**Point defects in crystals that contain silicon: maximum atomic spin moment and gap between filled and empty levels**

This table summarises the maximum atomic spin moment and gap between filled and empty levels of 9 point defects in crystals that contain silicon. The values are not measured but were calculated with WC in Quantum ESPRESSO. The structures used here are those obtained from a previous relaxation with PBE.

| crystal | crystal structure | defect | max. spin moment of an atom (μB) | gap between filled and empty levels (eV) |
|---|---|---|---|---|
| ZrSiO4 | F-43m | Si vacancy, cell of 23 atoms | 0.3 | 0.000 |
| MgZnSi2N4 | P2_1 | 12.5% C | 0.3 | 0.486 |
| Si3N4 | I-43d | C-doped, cell of 28 atoms | 0.4 | 0.820 |
| HfSi3O8 | P2 | Si vacancy (site 3 of 3), cell of 23 atoms | 0.4 | 0.000 |
| HfSiO4 | Cmmm | Si vacancy, cell of 23 atoms | 0.5 | 0.000 |
| LuTaSi2O8 | I-4 | Si vacancy (site 1 of 2), cell of 23 atoms | 0.6 | 0.642 |
| ZrSi5N8 | I-4 | V-doped, cell of 28 atoms | 0.6 | 0.106 |
| TiPtSi | half-Heusler | Ti-on-Pt antisite, cell of 24 atoms | 1.0 | 0.000 |
| Ni2SiO4 | spinel | Bi-doped, cell of 28 atoms | 1.6 | 0.000 |

Within this set of crystals, the maximum atomic spin moment does not appear to depend on the gap between filled and empty levels in any systematic way.